Computed mean nearest-neighbour distance and band gap for crystals of space group P3m1 that contain sulfur

The values in this table come from PBE calculations in the unnamed plane-wave code and cover the mean nearest-neighbour distance and band gap of 9 crystals of space group P3m1 that contain sulfur. Unlike the other columns, the mean atomic mass requires no calculation beyond the formula.

```
crystal	mean nearest-neighbour distance (Å)	band gap (eV)	mean atomic mass (u)
Hg3SeS2	2.62	0.00	124.14
CdHgTeS	2.66	0.00	118.16
Cd3SeS2	2.59	0.60	80.05
Zn3Cd3Se2S4	2.46	1.07	68.30
MgCd2SeS2	2.55	1.11	65.37
Zn4Cd4SeS7	2.44	1.15	63.41
MgCdSeS	2.55	1.38	61.94
Zn3SeS2	2.38	1.35	56.54
Zn4Be4SeS7	2.20	1.98	37.56
```

CdHgTeS has the largest mean nearest-neighbour distance in the table, at 2.66 Å, and Zn4Be4SeS7 the smallest, at 2.20 Å. Ranking the crystals by mean atomic mass and by mean nearest-neighbour distance gives broadly similar orders, with a higher mean atomic mass usually meaning a larger mean nearest-neighbour distance. The tendency does not hold between Zn3Cd3Se2S4 and MgCdSeS: the mean atomic mass is 68.30 u for Zn3Cd3Se2S4 and 61.94 u for MgCdSeS, but the mean nearest-neighbour distance is 2.46 Å for Zn3Cd3Se2S4 and 2.55 Å for MgCdSeS, so Zn3Cd3Se2S4 has the smaller mean nearest-neighbour distance. Replacing one element by the next heavier one in its group raises the mean nearest-neighbour distance at each step: Zn3SeS2 2.38 Å, Cd3SeS2 2.59 Å, Hg3SeS2 2.62 Å.